Table of substitution energy and density of states near the Fermi level for point defects in crystals that contain germanium

For 12 point defects in crystals that contain germanium, the table gives the substitution energy and density of states near the Fermi level as calculated with PBEsol in VASP.

```
crystal,crystal structure,defect,substitution energy (eV),DOS within 0.4 eV of the Fermi level (states/eV per atom)
ZrTiSi2Ge2,P2,"W-doped, cell of 24 atoms",1.2,0.30
Si5Ge6Pb,P3m1,"Bi-doped, cell of 36 atoms",1.0,0.28
PtGe2,Pnnm,"Bi-doped, cell of 24 atoms",0.5,0.35
GaIn3GeTe5,Imm2,"As-doped, cell of 30 atoms",0.4,0.38
Si4Ge5Sn,R3m,"Al-doped, cell of 30 atoms",0.2,0.11
SiGe2Sn,P3m1,"Al-doped, cell of 36 atoms",0.1,0.11
CaGaGe,P6_3/mmc,"As-doped, cell of 36 atoms",0.0,0.24
Ge7C,P3m1,"P-doped, cell of 32 atoms",-0.1,0.16
Ti3GeC2,P6_3/mmc,"As-doped, cell of 48 atoms",-0.2,0.32
Si3GeC2,Cm,"Al-doped, cell of 24 atoms",-0.2,0.11
Hf8Al3Ge,P422,"Ga-doped, cell of 24 atoms",-0.5,0.83
Pd2Pt2Si3Ge,Pm,"Ga-doped, cell of 32 atoms",-0.6,0.26
```

In this table, the substitution energy and the density of states near the Fermi level show no clear relation.

These are neutral defects. Their energies use the pure elements as the reservoir for exchanged atoms.